### Table of electron affinity, ionisation energy and band gap for films that contain gallium

The following 18 films that contain gallium are shown with electron affinity, ionisation energy and band gap. The calculations used WC and were run in GPAW. Before these calculations, all crystal structures had been relaxed with PBE.

| crystal | crystal structure | film | electron affinity (eV) | ionisation energy (eV) | band gap (eV) |
|---|---|---|---|---|---|
| GaInBiAs(11-20) | R3m | 6.7 Å | 4.32 | 4.54 | 0.216 |
| AlGa2Sb2As(100) | Imm2 | 8.6 Å | 4.09 | 4.60 | 0.515 |
| GaAs(110) | zinc blende | 16.3 Å | 4.13 | 4.84 | 0.710 |
| Ga2SbAs(11-20) | R3m | 4.2 Å | 3.70 | 4.96 | 1.261 |
| GaInSbAs(11-20) | R3m | 4.4 Å | 3.64 | 4.97 | 1.328 |
| Ga2AsN(11-20) | P3m1 | 7.3 Å | 4.41 | 4.98 | 0.568 |
| Ga3SbAsP(11-20) | P3m1 | 6.2 Å | 4.72 | 5.04 | 0.321 |
| Ga3InAs4(010) | Cm | 10.4 Å | 4.16 | 5.06 | 0.906 |
| Ga2AsP(11-20) | R3m | 8.0 Å | 4.06 | 5.19 | 1.128 |
| Ga4InAs5(100) | Imm2 | 4.1 Å | 3.76 | 5.26 | 1.503 |
| GaP(10-10) | wurtzite | 10.1 Å | 3.88 | 5.30 | 1.413 |
| Al2Ga3N5(110) | – | 8 Å, Al at the surface | 3.93 | 5.38 | 1.453 |
| Ga3In2P5(100) | Imm2 | 4.0 Å | 3.65 | 5.54 | 1.889 |
| AlGaInP3(11-20) | P3m1 | 4.0 Å | 3.74 | 5.75 | 2.011 |
| Ga3AlN4(11-20) | P3m1 | 8.0 Å | 3.99 | 5.80 | 1.810 |
| GaN(110) | zinc blende | 11.3 Å | 4.36 | 5.82 | 1.461 |
| AlGaPN(11-20) | R3m | 3.5 Å | 3.49 | 5.89 | 2.401 |
| AlGaO3(100) | C2/m | 11.8 Å | 4.18 | 7.02 | 2.848 |

A larger band gap goes with a higher ionisation energy in most cases here. This does not hold for GaAs(110) and Ga3SbAsP(11-20). GaAs(110) has the larger band gap of the two, 0.710 eV against 0.321 eV. Its ionisation energy of 4.84 eV is lower than the 5.04 eV of Ga3SbAsP(11-20). GaInSbAs(11-20) and Ga3InAs4(010) likewise do not follow the tendency. With 1.328 eV, the band gap of GaInSbAs(11-20) is larger than the 0.906 eV of Ga3InAs4(010). Its ionisation energy of 4.97 eV is nonetheless lower than 5.06 eV.